The table below gives the mean nearest-neighbour distance, band gap, density of states near the Fermi level and surface energy of 11 films that contain zinc, calculated with PBE in VASP.

```
crystal        crystal structure    film  mean nearest-neighbour distance (Å)  band gap (eV)  DOS within 0.2 eV of the Fermi level (states/eV per atom)  surface energy (J/m²)
Mn2ZnNi(110)              P4/mmm   8.3 Å                                2.503            0.0                                                       0.57                    1.5
NbZn3(111)            Cu3Au type   9.1 Å                                2.629            0.0                                                       0.70                    1.8
Ca2ZnSn(010)                Amm2   8.7 Å                                2.932            0.0                                                       0.70                    0.7
Mg2Zn(10-10)               P-62m  13.9 Å                                2.835            0.0                                                       0.39                    0.7
ZnAuGe2(100)              Pmn2_1   8.0 Å                                2.585            0.0                                                       0.34                    0.3
ZnAu(10-10)            NiAs type  10.5 Å                                2.641            0.0                                                       0.20                    0.5
Ti2Zn(110)                I4/mmm   4.3 Å                                2.663            0.0                                                       1.94                    1.8
LaZnNi(10-10)              P-62m   6.3 Å                                2.688            0.0                                                       0.93                    1.1
LiZn3(0001)             P6_3/mmc   4.4 Å                                2.698            0.0                                                       0.43                    0.7
ZrNbZn2(010)                Amm2   4.7 Å                                2.610            0.0                                                       0.81                    1.5
Mg2ZnPd(110)             Heusler   9.1 Å                                2.736            0.0                                                       0.50                    0.9
```

As a rule, the crystals with a higher surface energy also have a higher density of states near the Fermi level, though the rule is not strict. A counterexample is NbZn3(111), which has a higher surface energy than LaZnNi(10-10) (1.8 J/m² against 1.1 J/m²) and still a density of states near the Fermi level that is lower (0.70 states/eV per atom against 0.93 states/eV per atom).